This page collects the calculated band gaps of 11 crystals of space group R3m, obtained with MS2 in GPAW 26.7.0. Before these calculations, the crystal structures had been relaxed with r2SCAN. Mean atomic masses come from the formulas, not from the calculations.

```
crystal   mean atomic mass (u)  band gap (eV)
CuCSN                     30.4            2.4
AgCSN                     41.5            2.4
ZnAlAsSe                  61.6            1.9
AlGaAsP                   50.7            1.8
AlCdAsSe                  73.3            1.6
AuCSN                     63.8            1.2
K4ZnAsP                   46.8            1.2
AlGa4As5                  68.0            1.1
TlGeI3                   131.5            1.0
AlHgAsSe                  95.4            0.7
TaNbVC2                   69.8            0.0
```

In most cases, a crystal with a larger band gap has a lower mean atomic mass. Not all crystals follow this. ZnAlAsSe has a larger band gap than K4ZnAsP (1.9 eV against 1.2 eV) but a higher mean atomic mass (61.6 u against 46.8 u). Of the crystals, 3 contain sulfur. Their mean band gap is 2.0 eV, against 1.2 eV for the others.